**Crystals that contain tungsten: computed density and formation energy**

Below are the density and formation energy of 14 crystals that contain tungsten. These were computed, not measured. We used vdW-DF-C09 as run in SIESTA 5.4.2.

```
crystal             density (g/cm³)  formation energy (eV/atom)
WMoTe2S2 (Cm)                 7.922                       -0.55
Sr2MgWO6 (I4/m)               6.436                       -3.12
HfTi2WO8 (Pm)                 7.274                       -3.10
ReWTeS3 (P2_1/m)              8.662                       -0.65
VWO4 (I-4m2)                  8.095                       -2.37
NbWO4 (I-4m2)                 8.479                       -2.43
WMoO4 (P-6m2)                 8.430                       -2.19
SrCa3Zn2W2O12 (P1)            6.298                       -2.89
TaW2 (Fmmm)                  18.571                       -0.08
TiWO4 (I-4m2)                 7.573                       -2.67
VWO4 (P-6m2)                  7.684                       -2.29
TaNbW4 (Cmmm)                17.103                       -0.07
IrWO4 (P-6m2)                10.585                       -1.03
HfWSi (Ima2)                 13.379                       -0.45
```

TaW2 had the highest density in the table, 18.571 g/cm³. SrCa3Zn2W2O12 had the lowest, 6.298 g/cm³. We saw a tendency in the table. Where the density was higher, the formation energy was mostly higher too. An exception appeared with NbWO4. Its density of 8.479 g/cm³ exceeded the 7.922 g/cm³ of WMoTe2S2. Its formation energy of -2.43 eV/atom was nonetheless lower than that of WMoTe2S2, which was -0.55 eV/atom. The 9 crystals that contain oxygen had a mean density of 7.873 g/cm³. The others averaged 13.127 g/cm³.